For 15 films that contain calcium, the band gap, electron affinity and ionisation energy were calculated with HSE06@PBE in GPAW and collected in the table below. Before these calculations, all structures were relaxed with r2SCAN.

```
crystal,crystal structure,film,band gap (eV),electron affinity (eV),ionisation energy (eV)
CaF2(010),Pmc2_1,8.3 Å,8.0,1.74,9.71
CaZnF4(001),I4_1/a,8.2 Å,7.5,2.75,10.27
CaSO4(100),Cmcm,3.5 Å,6.8,1.61,8.43
CaCl2(111),fluorite,15.3 Å,6.5,1.82,8.29
CaBrCl(110),P2/m,14.2 Å,5.9,1.90,7.79
CaI2(001),Pnnm,6.8 Å,4.5,2.01,6.50
CaLaAlO4(100),I4mm,3.7 Å,4.5,1.29,5.76
CaH2(010),Pnma,5.4 Å,4.3,0.88,5.16
SrCaOsH6(110),F-43m,7.8 Å,2.9,1.94,4.80
Ca2PbO4(010),Pbam,14.6 Å,2.8,3.24,6.05
SrCaTe2(001),–,"13 Å, Ca at the surface",2.7,2.63,5.34
CaBe2As2(11-20),P-3m1,7.7 Å,2.1,2.31,4.42
CaZn2P2(10-11),P-3m1,12.3 Å,1.8,3.47,5.31
Ca2BrN(11-20),R-3m,5.5 Å,1.4,2.11,3.53
CaLiN(010),Pnma,3.6 Å,1.1,2.06,3.13
```

The band gap ranged from 1.1 eV for CaLiN(010) to 8.0 eV for CaF2(010). Where the band gap was larger, the ionisation energy was mostly higher too. Not every pair followed it. CaH2(010) had a larger band gap than Ca2PbO4(010) (4.3 eV against 2.8 eV), but an ionisation energy of 5.16 eV, which was lower than the 6.05 eV of Ca2PbO4(010).